This table contains 12 crystals that contain magnesium. Their widths of the top valence band were computed with r2SCAN in the unnamed plane-wave code. The mean atomic mass is not a result of the calculations but follows from the chemical formula.

```
crystal           structure  top valence band width (eV)  mean atomic mass (u)
BaMg2FeH8             P-3m1                         0.53                 20.82
NaMgF3     cubic perovskite                         0.59                 20.86
Mg2FeH6               Fm-3m                         0.73                 12.28
MgF2                 rutile                         0.86                 20.77
MgSe               wurtzite                         1.37                 51.64
MgO               rock salt                         1.78                 20.15
MgS               rock salt                         2.34                 28.18
MgSe              rock salt                         2.47                 51.64
Mg3Sb2                P-3m1                         2.59                 63.29
Mg2Si                 Fm-3m                         2.74                 25.56
Mg2Ge          antifluorite                         2.76                 40.41
Mg2Sn                 Fm-3m                         2.78                 55.77
```

The width of the top valence band ranges from 0.53 eV for BaMg2FeH8 to 2.78 eV for Mg2Sn. A larger width of the top valence band is in general accompanied by a higher mean atomic mass. An exception is formed by Mg2Si and MgSe (wurtzite): Mg2Si has the larger width of the top valence band (2.74 eV against 1.37 eV), yet its mean atomic mass is lower (25.56 u against 51.64 u). The width of the top valence band increases at every step of the series MgO 1.78 eV, MgS 2.34 eV, MgSe (rock salt) 2.47 eV, in which a single element moves down its group. Although the width of the top valence band is almost equal for Mg2Si (2.74 eV) and Mg2Sn (2.78 eV), the mean atomic mass differs markedly, being 25.56 u and 55.77 u respectively.